# Densities of states near the Fermi level of crystals of space group P3m1

The table lists the densities of states near the Fermi level of 8 crystals of space group P3m1, calculated with r2SCAN+SOC in the unnamed plane-wave code. The structures had been relaxed beforehand with PBE. Unlike the other columns, the mean atomic mass follows directly from the formula.

| crystal | DOS within 0.2 eV of the Fermi level (states/eV per atom) | mean atomic mass (u) |
|---|---|---|
| InBP2 | 0.060 | 46.89 |
| PtSiSnC | 0.351 | 88.47 |
| KNaPb7 | 0.595 | 168.05 |
| Ge2SnPb3C2 | 0.188 | 113.70 |
| Si3Ge2SnC2 | 0.185 | 46.53 |
| AlGaSbN | 0.232 | 58.12 |
| KNaSi7 | 0.185 | 28.74 |
| KNaIn7 | 0.428 | 96.20 |

The highest density of states near the Fermi level in the table belongs to KNaPb7 (0.595 states/eV per atom), the lowest to InBP2 (0.060 states/eV per atom). Broadly, a higher density of states near the Fermi level goes with a higher mean atomic mass in this set. Compare PtSiSnC and Ge2SnPb3C2: PtSiSnC has the higher density of states near the Fermi level, 0.351 states/eV per atom against 0.188 states/eV per atom, yet its mean atomic mass of 88.47 u is lower than the 113.70 u found for Ge2SnPb3C2. For the 3 crystals that contain potassium, the mean density of states near the Fermi level is 0.403 states/eV per atom, compared with 0.203 states/eV per atom for all other entries. Ge2SnPb3C2 and Si3Ge2SnC2 have nearly the same density of states near the Fermi level (0.188 states/eV per atom and 0.185 states/eV per atom) but clearly different mean atomic masses (113.70 u and 46.53 u).